### Table of change in volume per atom, density of states near the Fermi level and distance to the site's neighbours for point defects in crystals that contain platinum

Calculated change in volume per atom, density of states near the Fermi level and distance to the site's neighbours are given below for 17 point defects in crystals that contain platinum. All values were obtained with PBEsol using the unnamed code.

```
crystal,crystal structure,defect,change in volume (%),DOS within 0.4 eV of the Fermi level (states/eV per atom),mean distance to neighbours (Å)
Ni7Pt,C2/m,14.3% Pd,4.9,1.48,2.5570
NbPt2Si3,Pmc2_1,"As-doped, cell of 24 atoms",0.8,0.29,2.6585
MnPt,P4/mmm,"Co-doped, cell of 32 atoms",-0.5,0.66,2.6813
PdPtTe4,P2/m,"Co-doped, cell of 24 atoms",-1.3,0.42,2.5426
MgPd2Pt5,I4/mmm,"In-doped, cell of 32 atoms",1.0,0.86,2.7980
PtSi,Pnma,"25% Pd, −2% biaxial strain in the (001) plane",-0.1,0.26,2.6438
Al2Cu3Pt5,C2/m,"Pb-doped, cell of 30 atoms",2.2,0.49,2.7804
NiPtGe,Pmmn,12.5% Cu,0.6,0.45,2.6571
ZrPtSi2,Pmn2_1,"Ir-doped, cell of 32 atoms",-0.2,0.34,2.5216
PdPt2,I4/mmm,"Ga-doped, cell of 27 atoms",-0.3,1.36,2.7325
Fe3Co5Pt8,Amm2,20% Mn,1.1,1.02,2.6734
Ni3Pt,R-3m,4.17% Pd,1.0,1.45,2.5601
MnPtSn,half-Heusler,"Co-doped, cell of 24 atoms",-0.7,0.51,2.6134
V3Pt,Pm-3n,"Hf-doped, cell of 32 atoms",1.8,1.20,2.8331
Zn3Al2Pt3,Pm,"Pb-doped, cell of 32 atoms",3.4,0.30,2.9174
PaPt3,P6_3/mmc,"Zr-doped, cell of 24 atoms",-1.5,0.50,2.8839
Pt2Si,P-62m,5.56% Ge,0.4,0.21,2.5579
```

Of the crystals listed, Ni7Pt with 14.3% Pd has the highest density of states near the Fermi level (1.48 states/eV per atom) and Pt2Si with 5.56% Ge the lowest (0.21 states/eV per atom). Knowing the change in volume per atom of a crystal in this set gives little indication of its density of states near the Fermi level. The 4 crystals that contain silicon have a mean density of states near the Fermi level of 0.28 states/eV per atom. For the remainder the mean is 0.82 states/eV per atom.